Computed volume per atom, density and formation energy of crystals that contain strontium

7 crystals that contain strontium, each with its volume per atom, density and formation energy. The numbers come from my PBEsol calculations in SIESTA.

```json
[
  {"crystal": "Sr2ZrHfO6", "structure": "P4/mmm", "volume per atom (Å³)": 13.908, "density (g/cm³)": 6.5, "formation energy (eV/atom)": -3.527},
  {"crystal": "SrAuBi", "structure": "P6_3/mmc", "volume per atom (Å³)": 29.240, "density (g/cm³)": 9.3, "formation energy (eV/atom)": -0.740},
  {"crystal": "Sr4MgCdSi4O14", "structure": "P-4", "volume per atom (Å³)": 14.142, "density (g/cm³)": 4.0, "formation energy (eV/atom)": -3.012},
  {"crystal": "Sr2ZrSnO6", "structure": "I4/m", "volume per atom (Å³)": 13.576, "density (g/cm³)": 5.9, "formation energy (eV/atom)": -2.952},
  {"crystal": "SrPtGe3", "structure": "I4mm", "volume per atom (Å³)": 20.532, "density (g/cm³)": 8.1, "formation energy (eV/atom)": -0.683},
  {"crystal": "BaSrPb2S6", "structure": "I-42m", "volume per atom (Å³)": 28.218, "density (g/cm³)": 4.9, "formation energy (eV/atom)": -1.069},
  {"crystal": "SrAg2Au3", "structure": "Cmmm", "volume per atom (Å³)": 20.963, "density (g/cm³)": 11.8, "formation energy (eV/atom)": -0.375}
]
```

Where the density is higher, the formation energy is mostly higher as well. Compare Sr2ZrHfO6 and BaSrPb2S6. The density of Sr2ZrHfO6 is higher (6.5 g/cm³ against 4.9 g/cm³), but its formation energy, −3.527 eV/atom, is lower than that of BaSrPb2S6, −1.069 eV/atom. I split the table: 3 crystals contain oxygen, with a mean formation energy of −3.164 eV/atom. The rest have a mean of −0.717 eV/atom.